**Computed band gap and formation energy for a set of crystals of space group R3m that contain oxygen**

Here we look at 11 crystals of space group R3m that contain oxygen. For each of them the table gives the band gap and formation energy, calculated with PBEsol in CP2K.

```
crystal     band gap (eV)  formation energy (eV/atom)
ScZnAlO4              2.4                      -2.556
SrZrHfPbO6            3.5                      -3.023
YCuSeO                0.8                      -1.779
AlGaO3                2.9                      -2.448
ZrSnPb2O6             2.8                      -1.964
KSiAsO                0.4                      -0.513
KNbO3                 2.1                      -2.593
KAsCO                 2.7                      -0.398
Sc2CdO4               2.9                      -2.826
KGeAsO                0.4                      -0.289
CdAl2O4               2.2                      -2.441
```

There is a tendency in the table for the band gap to be smaller where the formation energy is higher. The tendency is not without exceptions. Compare ZrSnPb2O6 with KNbO3: the formation energy of ZrSnPb2O6, -1.964 eV/atom, is higher than the -2.593 eV/atom of KNbO3, and yet the band gap of ZrSnPb2O6, 2.8 eV, is larger than that of KNbO3, 2.1 eV. Likewise, KAsCO has a higher formation energy than YCuSeO (-0.398 eV/atom and -1.779 eV/atom), and still its band gap is larger, at 2.7 eV for KAsCO and 0.8 eV for YCuSeO. Of all the crystals listed, KGeAsO has the highest formation energy, at -0.289 eV/atom. The lowest formation energy belongs to SrZrHfPbO6, at -3.023 eV/atom.

Measured band gaps are usually larger than those calculated with PBEsol. Not every crystal in this list has necessarily been made, and calculations like these cannot show whether it can be. Some exist only on paper.